I ran PBEsol calculations in VASP 6.6.1 for 18 molybdenum vacancies in crystals that contain nitrogen, and the table gives their outward shift of the neighbours and density of states near the Fermi level.

```json
[
  {"crystal": "Nb3MoN4", "crystal structure": "Pmm2", "defect": "Mo vacancy, cell of 31 atoms", "mean outward shift of neighbours (Å)": 0.10, "DOS within 0.4 eV of the Fermi level (states/eV per atom)": 0.222},
  {"crystal": "Ta2Mo2CN3", "crystal structure": "P3m1", "defect": "Mo vacancy (next to 6 N), cell of 31 atoms", "mean outward shift of neighbours (Å)": 0.02, "DOS within 0.4 eV of the Fermi level (states/eV per atom)": 0.280},
  {"crystal": "TaMo3N4", "crystal structure": "P-6m2", "defect": "Mo vacancy (site 1 of 2), cell of 31 atoms", "mean outward shift of neighbours (Å)": 0.04, "DOS within 0.4 eV of the Fermi level (states/eV per atom)": 0.330},
  {"crystal": "NbMo3N4", "crystal structure": "P-6m2", "defect": "Mo vacancy (site 2 of 2), cell of 31 atoms", "mean outward shift of neighbours (Å)": 0.02, "DOS within 0.4 eV of the Fermi level (states/eV per atom)": 0.357},
  {"crystal": "La2TiMoN4", "crystal structure": "P-6m2", "defect": "Mo vacancy, cell of 31 atoms", "mean outward shift of neighbours (Å)": 0.17, "DOS within 0.4 eV of the Fermi level (states/eV per atom)": 0.362},
  {"crystal": "WMoN2", "crystal structure": "P6_3/mmc", "defect": "Mo vacancy, cell of 31 atoms", "mean outward shift of neighbours (Å)": 0.02, "DOS within 0.4 eV of the Fermi level (states/eV per atom)": 0.368},
  {"crystal": "TiNb2MoN4", "crystal structure": "P-3m1", "defect": "Mo vacancy, cell of 31 atoms", "mean outward shift of neighbours (Å)": 0.03, "DOS within 0.4 eV of the Fermi level (states/eV per atom)": 0.386},
  {"crystal": "TaWMo2N4", "crystal structure": "P2/m", "defect": "Mo vacancy (site 1 of 2), cell of 31 atoms", "mean outward shift of neighbours (Å)": 0.01, "DOS within 0.4 eV of the Fermi level (states/eV per atom)": 0.390},
  {"crystal": "Hf2NbMoN4", "crystal structure": "P-6m2", "defect": "Mo vacancy, cell of 31 atoms", "mean outward shift of neighbours (Å)": 0.07, "DOS within 0.4 eV of the Fermi level (states/eV per atom)": 0.393},
  {"crystal": "ZrMoN2", "crystal structure": "P-6m2", "defect": "Mo vacancy, cell of 31 atoms", "mean outward shift of neighbours (Å)": 0.24, "DOS within 0.4 eV of the Fermi level (states/eV per atom)": 0.425},
  {"crystal": "MoN", "crystal structure": "P6_3mc", "defect": "Mo vacancy (site 2 of 2), cell of 31 atoms", "mean outward shift of neighbours (Å)": 0.00, "DOS within 0.4 eV of the Fermi level (states/eV per atom)": 0.434},
  {"crystal": "HfMoN2", "crystal structure": "P-6m2", "defect": "Mo vacancy, cell of 31 atoms", "mean outward shift of neighbours (Å)": 0.19, "DOS within 0.4 eV of the Fermi level (states/eV per atom)": 0.450},
  {"crystal": "W4MoN5", "crystal structure": "P-6m2", "defect": "Mo vacancy, cell of 39 atoms", "mean outward shift of neighbours (Å)": 0.00, "DOS within 0.4 eV of the Fermi level (states/eV per atom)": 0.466},
  {"crystal": "W2Mo3N5", "crystal structure": "P-6m2", "defect": "Mo vacancy (site 1 of 2), cell of 39 atoms", "mean outward shift of neighbours (Å)": 0.03, "DOS within 0.4 eV of the Fermi level (states/eV per atom)": 0.487},
  {"crystal": "TiMoCN", "crystal structure": "P3m1", "defect": "Mo vacancy (next to 3 C and 3 N), cell of 31 atoms", "mean outward shift of neighbours (Å)": 0.12, "DOS within 0.4 eV of the Fermi level (states/eV per atom)": 0.490},
  {"crystal": "WMoN", "crystal structure": "I-4m2", "defect": "Mo vacancy, cell of 29 atoms", "mean outward shift of neighbours (Å)": -0.05, "DOS within 0.4 eV of the Fermi level (states/eV per atom)": 0.505},
  {"crystal": "TaW2MoN4", "crystal structure": "P3m1", "defect": "Mo vacancy, cell of 31 atoms", "mean outward shift of neighbours (Å)": 0.05, "DOS within 0.4 eV of the Fermi level (states/eV per atom)": 0.519},
  {"crystal": "Ti2Mo2CN", "crystal structure": "I-4m2", "defect": "Mo vacancy, cell of 29 atoms", "mean outward shift of neighbours (Å)": 0.00, "DOS within 0.4 eV of the Fermi level (states/eV per atom)": 0.634}
]
```

The highest density of states near the Fermi level in the table belongs to the Mo vacancy in Ti2Mo2CN (0.634 states/eV per atom), the lowest to the Mo vacancy in Nb3MoN4 (0.222 states/eV per atom). Knowing the density of states near the Fermi level of a crystal in this set says little about its outward shift of the neighbours.

For the crystals that contain niobium, 4 in all, the mean density of states near the Fermi level comes to 0.340 states/eV per atom, against 0.439 states/eV per atom for the remaining ones. Although the Mo vacancy in NbMo3N4 and the Mo vacancy in La2TiMoN4 match closely in density of states near the Fermi level (0.357 states/eV per atom against 0.362 states/eV per atom), their outward shift of the neighbours is clearly different (0.02 Å against 0.17 Å).